**Crystals of four elements: minimum direct gaps**

For 11 crystals of four elements, ABINIT 10.8.3 calculations at the PBE level give the minimum direct gaps shown below. Structures were relaxed beforehand with PBEsol. Mean atomic mass comes from the formula, not from the calculations.

```json
[
  {"crystal": "HfHgCO (P3m1)", "minimum direct gap (eV)": 1.94, "mean atomic mass (u)": 101.77},
  {"crystal": "CsRbPb2Cl6 (P4/mmm)", "minimum direct gap (eV)": 1.96, "mean atomic mass (u)": 84.55},
  {"crystal": "CsTlSn2Cl6 (P4/mmm)", "minimum direct gap (eV)": 0.65, "mean atomic mass (u)": 78.74},
  {"crystal": "AlGaSbAs (P3m1)", "minimum direct gap (eV)": 0.30, "mean atomic mass (u)": 73.35},
  {"crystal": "Cs2InAgCl6 (Fm-3m)", "minimum direct gap (eV)": 0.90, "mean atomic mass (u)": 70.12},
  {"crystal": "LaAl2BiO6 (R32)", "minimum direct gap (eV)": 2.88, "mean atomic mass (u)": 49.78},
  {"crystal": "Ca2ScTaO6 (P4/mmm)", "minimum direct gap (eV)": 2.11, "mean atomic mass (u)": 40.21},
  {"crystal": "AlGaBP3 (P3m1)", "minimum direct gap (eV)": 1.09, "mean atomic mass (u)": 33.41},
  {"crystal": "Sc2Al2InN5 (R-3m)", "minimum direct gap (eV)": 2.35, "mean atomic mass (u)": 32.87},
  {"crystal": "MgAlInO4 (R3m)", "minimum direct gap (eV)": 2.88, "mean atomic mass (u)": 32.87},
  {"crystal": "YSc2AlN4 (P1)", "minimum direct gap (eV)": 0.56, "mean atomic mass (u)": 32.73}
]
```

With almost equal mean atomic masses, 32.87 u and 32.73 u, Sc2Al2InN5 and YSc2AlN4 still differ clearly in minimum direct gap: 2.35 eV against 0.56 eV. Here mean atomic mass says little about minimum direct gap. For the 4 crystals that contain oxygen, the mean minimum direct gap comes to 2.45 eV. The remaining crystals give 1.12 eV.

Not all of these crystals are necessarily makeable, which these calculations cannot show. Some exist only on paper.